Calculations with PBE in VASP 6.6.1 provided the formation energy and band gap of the 8 crystals of space group P3m1 that contain selenium listed here.

```json
[
  {"crystal": "Cd4Te3Se", "formation energy (eV/atom)": -0.48, "band gap (eV)": 0.316},
  {"crystal": "Zn4Hg4Te3SeS4", "formation energy (eV/atom)": -0.35, "band gap (eV)": 0.000},
  {"crystal": "Cd3Sn3Se5S", "formation energy (eV/atom)": -0.41, "band gap (eV)": 0.569},
  {"crystal": "Hg3Te2Se", "formation energy (eV/atom)": -0.17, "band gap (eV)": 0.000},
  {"crystal": "PtTeSe", "formation energy (eV/atom)": -0.38, "band gap (eV)": 0.000},
  {"crystal": "GaCuSeS", "formation energy (eV/atom)": -0.40, "band gap (eV)": 0.000},
  {"crystal": "ZnCd3Se2S2", "formation energy (eV/atom)": -0.64, "band gap (eV)": 0.706},
  {"crystal": "K3CrAgSeO8", "formation energy (eV/atom)": -1.49, "band gap (eV)": 2.438}
]
```

Crystals with a larger band gap mostly have a lower formation energy. Cd3Sn3Se5S does not follow this tendency: its band gap is larger than that of Cd4Te3Se (0.569 eV compared with 0.316 eV), yet its formation energy is higher (-0.41 eV/atom compared with -0.48 eV/atom). In this set, K3CrAgSeO8 has the lowest formation energy, -1.49 eV/atom, and Hg3Te2Se the highest, -0.17 eV/atom.

The calculations leave open whether all of these crystals can be made. Some of them have only been proposed on paper.